### Calculated ionisation energy, mean nearest-neighbour distance, electron affinity and minimum direct gap for films that contain gallium

Here we turn to 10 films that contain gallium. Their ionisation energy, mean nearest-neighbour distance, electron affinity and minimum direct gap, as calculated with PBE in GPAW, are listed in the table that follows.

```
crystal            crystal structure                   film  ionisation energy (eV)  mean nearest-neighbour distance (Å)  electron affinity (eV)  minimum direct gap (eV)
GaAs(11-20)                 wurtzite                  8.1 Å                   5.201                               2.4664                    3.81                     1.41
Li2Ga2Se3S(11-20)                  –  8 Å, S at the surface                   5.767                               2.3395                    4.35                     1.41
AlGa4As5(100)                    I-4                  9.1 Å                   4.512                               2.5215                    3.60                     1.07
CsGaS2(001)                     C2/c                 16.6 Å                   5.247                               2.6254                    2.58                     2.66
GaInSbAs(100)                   Pmm2                 10.9 Å                   4.565                               2.6290                    4.12                     0.44
VGaC2(10-10)                  P6_3mc                  5.7 Å                   5.249                               1.8989                    4.65                     0.81
GaAlAs2(11-20)                   R3m                 10.1 Å                   5.140                               2.4719                    4.30                     1.05
LiGaS2(11-20)                    R3m                  9.0 Å                   5.946                               2.3454                    4.03                     2.01
Ga5SbAs4(010)                     Cm                  6.2 Å                   4.932                               2.5074                    4.62                     0.62
Ga2InAs3(11-20)                 P3m1                  8.3 Å                   4.963                               2.5105                    3.97                     0.99
```

- We can see a general tendency here: where the mean nearest-neighbour distance is larger, the ionisation energy is mostly lower.
- The tendency does not hold for CsGaS2(001) and Ga5SbAs4(010). With a larger mean nearest-neighbour distance (2.6254 Å against 2.5074 Å), CsGaS2(001) still has a higher ionisation energy (5.247 eV against 4.932 eV).
- In the table, GaInSbAs(100) has the largest mean nearest-neighbour distance and VGaC2(10-10) the smallest, with values of 2.6290 Å and 1.8989 Å respectively.